## Poisson's ratio, maximum zone-centre phonon frequency without LO shift and Debye temperature of crystals that contain gallium

The table lists 9 crystals that contain gallium with their Poisson's ratio, maximum zone-centre phonon frequency without LO shift and Debye temperature. All values were calculated with PET-OMat-S in UPET 0.3.1.

| crystal | Poisson's ratio | max. phonon at Γ, no LO shift (cm⁻¹) | elastic Debye temperature (K) |
|---|---|---|---|
| V6GaPb (Pm-3) | 0.436 | 231.45 | 207.6 |
| Al4GaBN6 (P3m1) | 0.338 | 1103.19 | 680.8 |
| VGaO4 (C2/m) | 0.323 | 918.50 | 504.2 |
| Ga4TeSeS2 (Pm) | 0.312 | 340.90 | 196.3 |
| YGaAu (P6_3/mmc) | 0.288 | 191.47 | 252.7 |
| Sc2GaN3 (Immm) | 0.256 | 581.85 | 702.1 |
| GaInSbP (R3m) | 0.256 | 314.70 | 263.6 |
| GaB3Sb2AsP (Pm) | 0.225 | 618.93 | 431.9 |
| GaHgRe2 (P4/mmm) | 0.185 | 253.94 | 185.8 |

Of all the crystals here, Sc2GaN3 has the highest Debye temperature: 702.1 K. At the other end sits GaHgRe2, with 185.8 K. Here Debye temperature and maximum zone-centre phonon frequency without LO shift mostly rise together. A higher Debye temperature usually comes with a higher maximum zone-centre phonon frequency without LO shift.

YGaAu is an exception. Its Debye temperature is higher than that of Ga4TeSeS2 (252.7 K against 196.3 K). Yet its maximum zone-centre phonon frequency without LO shift is lower: 191.47 cm⁻¹ against 340.90 cm⁻¹. Sc2GaN3 and VGaO4 also break the pattern. Sc2GaN3 has the higher Debye temperature, at 702.1 K against 504.2 K. Yet its maximum zone-centre phonon frequency without LO shift is lower: 581.85 cm⁻¹ against 918.50 cm⁻¹.